## Table: band gaps of crystals of space group Pm that contain nitrogen

Values of band gaps were calculated for 8 crystals of space group Pm that contain nitrogen using WC in SIESTA 5.4.2 and are tabulated here. The calculations use geometries relaxed earlier with r2SCAN. No calculation is needed for the mean atomic mass, which is fixed by the formula.

| crystal | mean atomic mass (u) | band gap (eV) |
|---|---|---|
| Si4GeSnN8 | 29.70 | 2.90 |
| HfSi4GeN8 | 33.97 | 2.75 |
| Si4GePbN8 | 36.02 | 1.75 |
| SiGe2Sn3N8 | 45.82 | 1.05 |
| Ta2VCN2 | 75.48 | 0.00 |
| Ta2NbCN2 | 82.47 | 0.00 |
| Ta2AlCN2 | 71.48 | 0.00 |
| TiTa2CN2 | 74.97 | 0.00 |

In general, a higher mean atomic mass goes with a smaller band gap in this table. Of the crystals listed, 4 contain germanium. Their mean band gap is 2.11 eV, while the others average 0.00 eV.